The following table gives the minimum direct gap and effective electron mass for 19 crystals that contain germanium. The values are results of r2SCAN+D3(BJ) calculations run in the unnamed plane-wave code.

```
crystal     structure  minimum direct gap (eV)  electron mass (mₑ)
TiGeO4         P6_3mc                      4.9                4.17
HfGeO4         P6_3mc                      5.2                0.69
ThGeO4         I4_1/a                      4.9                0.68
GeS2             Ibam                      2.3                0.64
Si3GeO8          C2/m                      5.0                0.47
GeSiC2          P-6m2                      1.9                0.46
ZnGe2H6        P2_1/c                      3.2                0.45
MgSi2GeO7          C2                      5.2                0.44
ZrGeO4           Cmmm                      2.0                0.41
SiGeS4         I4_1/a                      1.7                0.39
GeSnSe2S2        P3m1                      1.0                0.37
GeSn2Se5S          Cm                      0.8                0.36
ZnGeP2          I-42d                      1.6                0.35
SiGeSn2O8        P2/m                      2.4                0.27
Ge3N4          P6_3/m                      2.7                0.26
TiGeTe6          C2/m                      0.5                0.24
Zn4SiGe3N8         P1                      2.5                0.24
GeSnS4         I4_1/a                      1.6                0.24
Zn2SiGeSe6         R3                      0.7                0.10
```

Among the entries, TiGeO4 has the largest effective electron mass, at 4.17 mₑ, and Zn2SiGeSe6 has the smallest effective electron mass, at 0.10 mₑ. The data suggest that minimum direct gap and effective electron mass are linked, in the sense that a larger effective electron mass is mostly found together with a larger minimum direct gap. Against this tendency, Zn4SiGe3N8 has a larger minimum direct gap than GeSnSe2S2 (2.5 eV and 1.0 eV) but a smaller effective electron mass (0.24 mₑ and 0.37 mₑ). The comparison between Ge3N4 and GeSiC2 yields an additional exception, since Ge3N4 combines the larger minimum direct gap (2.7 eV versus 1.9 eV) with an effective electron mass that is smaller than that of GeSiC2 (0.26 mₑ versus 0.46 mₑ).